The bulk modulus and elastic constant C44 of crystals of space group P-62m

This table lists the bulk modulus and elastic constant C44 of 9 crystals of space group P-62m. All values were calculated with PBE in the unnamed code.

| crystal | bulk modulus (GPa) | C44 (GPa) |
|---|---|---|
| Mg3ZnIn2 | 40.35 | 7.2 |
| MgAgP | 79.13 | 11.8 |
| LiMgP | 59.29 | 33.5 |
| MgCuP | 94.44 | 34.2 |
| Mg6Si2B | 62.49 | 37.9 |
| CaLiAs | 44.57 | 42.2 |
| AlNi6Sn2 | 141.68 | 45.3 |
| Zr12MnNiTe4 | 113.85 | 69.4 |
| Ta2WN3 | 314.10 | 149.2 |

There is a trend here. As the elastic constant C44 goes up, the bulk modulus tends to go up too. Expect some exceptions. Not every pair follows the trend. For CaLiAs the elastic constant C44 is 42.2 GPa and the bulk modulus is 44.57 GPa. For MgAgP they are 11.8 GPa and 79.13 GPa. So CaLiAs has the higher elastic constant C44, but its bulk modulus is lower.

In this set, Ta2WN3 has the highest elastic constant C44: 149.2 GPa. Mg3ZnIn2 lies at the other end, with 7.2 GPa. Split the table in two. The 5 crystals that contain magnesium have a mean elastic constant C44 of 24.9 GPa. The others have a mean of 76.5 GPa.